Ionisation energy, band gap and electron affinity of films that contain bromine: calculated values

The table lists the ionisation energy, band gap and electron affinity of 15 films that contain bromine, which I calculated with HSE06 in VASP 6.6.1. The geometries used here had been relaxed with PBEsol in advance.

| crystal | crystal structure | film | ionisation energy (eV) | band gap (eV) | electron affinity (eV) |
|---|---|---|---|---|---|
| RbBr(110) | CsCl type | 17.3 Å | 5.85 | 4.7 | 1.19 |
| CaBr2(001) | Pnnm | 10.8 Å | 7.28 | 5.5 | 1.77 |
| SrCaPBr(110) | P4/mmm | 6.1 Å | 3.93 | 1.7 | 2.19 |
| LiCuBrCl(11-20) | P3m1 | 5.8 Å | 6.55 | 4.2 | 2.36 |
| InBr(010) | Cmcm | 18.1 Å | 4.46 | 1.4 | 3.05 |
| In2IBr(010) | Amm2 | 11.6 Å | 5.15 | 1.7 | 3.42 |
| LiAg2Br3(100) | Cmmm | 8.4 Å | 5.87 | 2.4 | 3.51 |
| Cu5Br2Cl3(110) | – | 9 Å, Br at the surface | 6.23 | 2.6 | 3.67 |
| Cs2PtBr4F2(110) | – | 8 Å, F at the surface | 6.80 | 2.9 | 3.90 |
| Si3Br(111) | – | 9 Å, H-capped, Br at the surface | 5.80 | 1.6 | 4.23 |
| Cs2WBr2Cl4(110) | – | 7 Å, Br at the surface | 4.82 | 0.5 | 4.35 |
| Cs2PtBr6(110) | – | 8 Å, Br at the surface | 7.23 | 2.8 | 4.48 |
| SiGe3Br(010) | – | 13 Å, H-capped, Br at the surface | 5.76 | 0.9 | 4.81 |
| Ge3Br(111) | – | 10 Å, H-capped, Br at the surface | 5.86 | 1.0 | 4.90 |
| RbAg2Br3(001) | – | 10 Å, Ag at the surface | 7.53 | 2.6 | 4.90 |

In general, where the band gap is larger, the ionisation energy tends to be higher too. RbBr(110) and RbAg2Br3(001) go against this. RbBr(110) has the larger band gap of the two (4.7 eV against 2.6 eV), but its ionisation energy of 5.85 eV is lower than the 7.53 eV of RbAg2Br3(001).